The mean nearest-neighbour distance and surface energy of films with (001) faces

For 11 films with (001) faces, the mean nearest-neighbour distance and surface energy were calculated with MACE-MPA-0+D3(BJ) using MACE 0.3.16, and the results are collected in the following table.

| crystal | crystal structure | film | mean nearest-neighbour distance (Å) | surface energy (J/m²) |
|---|---|---|---|---|
| SiO2(001) | P4_12_12 | 21.1 Å | 1.61 | 2.081 |
| CaMgO4(001) | P2_1/c | 10.3 Å | 1.73 | 0.873 |
| HfO2(001) | P4_2/mnm | 4.8 Å | 2.00 | 2.541 |
| LiMgN(001) | Pnma | 10.0 Å | 2.02 | 2.223 |
| LaLuO3(001) | Pnma | 5.8 Å | 2.17 | 1.503 |
| NiRuSi2(001) | P2_1 | 9.1 Å | 2.36 | 2.408 |
| YN(001) | rock salt | 12.1 Å | 2.39 | 1.520 |
| LiBeAs(001) | P4/nmm | 12.1 Å | 2.42 | 0.675 |
| PtSnS(001) | P2_13 | 12.2 Å | 2.48 | 1.077 |
| InSe(001) | Pnnm | 10.3 Å | 2.62 | 0.588 |
| AgCl(001) | rock salt | 10.9 Å | 2.76 | 0.363 |

Where the mean nearest-neighbour distance is larger, the surface energy is mostly lower. Compared with CaMgO4(001), NiRuSi2(001) has the larger mean nearest-neighbour distance (2.36 Å against 1.73 Å). Even so, its surface energy is higher: 2.408 J/m² against 0.873 J/m². HfO2(001) has the highest surface energy in the table, 2.541 J/m², and AgCl(001) the lowest surface energy, 0.363 J/m².